### Computed mean nearest-neighbour distance, density and minimum direct gap for a set of crystals of space group P-3m1 that contain sulfur

For 7 crystals of space group P-3m1 that contain sulfur, the mean nearest-neighbour distance, density and minimum direct gap were calculated with WC, using GPAW 26.7.0. The table collects the results. Unlike the other columns, the mean atomic mass comes from the chemical formula, not from the calculations.

| crystal | mean nearest-neighbour distance (Å) | mean atomic mass (u) | density (g/cm³) | minimum direct gap (eV) |
|---|---|---|---|---|
| Ca2MgS3 | 2.723 | 33.4 | 2.68 | 3.232 |
| Ca3SeS2 | 2.847 | 43.9 | 3.12 | 2.750 |
| Sr3SeS2 | 3.014 | 67.7 | 4.06 | 2.648 |
| Sr3SO2 | 2.668 | 54.5 | 4.57 | 2.631 |
| Ba3SeS2 | 3.198 | 92.5 | 4.64 | 2.022 |
| SrAg2S2 | 2.677 | 73.5 | 5.71 | 0.695 |
| CsAu3S2 | 2.571 | 131.3 | 7.60 | 1.970 |

The density ranges from 2.68 g/cm³ for Ca2MgS3 to 7.60 g/cm³ for CsAu3S2. In general, the minimum direct gap is smaller where the density is higher, though not in every case. The tendency does not hold for CsAu3S2 and SrAg2S2. The density of CsAu3S2 is higher (7.60 g/cm³ against 5.71 g/cm³), but its minimum direct gap is larger (1.970 eV against 0.695 eV). The density grows step by step along Ca3SeS2 3.12 g/cm³, Sr3SeS2 4.06 g/cm³, Ba3SeS2 4.64 g/cm³, where a single element moves down its group.